## Calculated maximum gap near the Fermi level and maximum atomic spin moment for point defects in crystals that contain lithium

The table lists maximum gap near the Fermi level and maximum atomic spin moment for 17 point defects in crystals that contain lithium. All values were calculated with HSE06@PBE in GPAW 26.7.0. The geometries come from an earlier relaxation with PBE.

| crystal | crystal structure | defect | max. gap near the Fermi level (eV) | max. spin moment of an atom (μB) |
|---|---|---|---|---|
| Li3PO4 | Pmn2_1 | P vacancy, cell of 31 atoms | 3.1 | 0.82 |
| LiTaO3 | R3c | Ta-on-Li antisite, cell of 40 atoms | 3.7 | 0.69 |
| Cs2LiCl3 | Cmcm | Te-doped, cell of 24 atoms | 2.9 | 0.35 |
| LiCl | wurtzite | Se-doped, cell of 36 atoms | 3.5 | 0.35 |
| LiBiO3 | R-3c | 16.7% N | 1.6 | 0.34 |
| Li2Si2O5 | Ccc2 | B-doped, cell of 36 atoms | 5.1 | 0.33 |
| Li4Br3Cl | Pm-3m | Te-doped, cell of 32 atoms | 3.5 | 0.32 |
| LiHO | – | Li vacancy, sheet, cell of 23 atoms | 3.3 | 0.29 |
| BaLiGaF6 | P312 | F vacancy, cell of 26 atoms | 4.8 | 0.28 |
| LiHF2 | R-3m | Cd-doped, cell of 64 atoms | 6.1 | 0.28 |
| Li2S | Immm | P-doped, +3.6% biaxial strain in the (110) plane, cell of 48 atoms | 2.2 | 0.25 |
| Li6ZnCl8 | Fm-3m | F interstitial, cell of 31 atoms | 3.5 | 0.25 |
| Li2TaNbO6 | R3 | As-doped, cell of 40 atoms | 1.9 | 0.23 |
| Li2CdSnS4 | Pmn2_1 | Cl-doped, cell of 32 atoms | 1.4 | 0.19 |
| LiSi2N3 | Cmc2_1 | Sb-doped, cell of 36 atoms | 2.2 | 0.15 |
| Li2NbBiO6 | R3 | Bi interstitial, cell of 41 atoms | 2.2 | 0.12 |
| Li2BrCl | P4/mmm | Li interstitial, cell of 33 atoms | 4.9 | 0.06 |

In this table the maximum gap near the Fermi level neither rises nor falls with the maximum atomic spin moment in any clear way. At the top for maximum gap near the Fermi level stands Cd-doped LiHF2, with 6.1 eV. At the bottom stands Cl-doped Li2CdSnS4, with 1.4 eV.